### Overview of the calculated lattice parameter a, density and basal-plane phonon-limited resistivity at 300 K of crystals of space group P6_3mc

Listed below are the lattice parameter a, density and basal-plane phonon-limited resistivity at 300 K of 11 crystals of space group P6_3mc, as calculated with r2SCAN using the unnamed code.

```
crystal  a (Å)  density (g/cm³)  basal-plane phonon-limited resistivity at 300 K (μΩ cm)
NbSiC2   3.221             4.88                                                       59
TiAlMoC  3.017             5.67                                                       20
TaSiC2   3.217             7.87                                                       52
TiTaAlC  3.058             7.94                                                       15
ZrTaAlC  3.180             8.26                                                       17
TiAlWC   3.001             8.45                                                       19
NbNiGe   4.092             8.59                                                      158
ZrAlWC   3.132             8.74                                                       31
NbAlWC   3.050             9.49                                                       14
TaAlMoC  3.056             9.53                                                       15
TaNiGe   4.091            12.04                                                      134
```

With 158 μΩ cm, NbNiGe has the highest basal-plane phonon-limited resistivity at 300 K of all crystals in the table, whereas the basal-plane phonon-limited resistivity at 300 K of NbAlWC is lowest, at 14 μΩ cm. In general, a higher basal-plane phonon-limited resistivity at 300 K is accompanied by a larger lattice parameter a.

This trend is not followed by TiAlMoC and TiTaAlC. For TiAlMoC, the basal-plane phonon-limited resistivity at 300 K is 20 μΩ cm and the lattice parameter a is 3.017 Å, while for TiTaAlC they are 15 μΩ cm and 3.058 Å. Thus the basal-plane phonon-limited resistivity at 300 K of TiAlMoC is higher, but its lattice parameter a is smaller. A mean basal-plane phonon-limited resistivity at 300 K of 19 μΩ cm is obtained for the 7 crystals that contain aluminium, compared with 101 μΩ cm for the rest.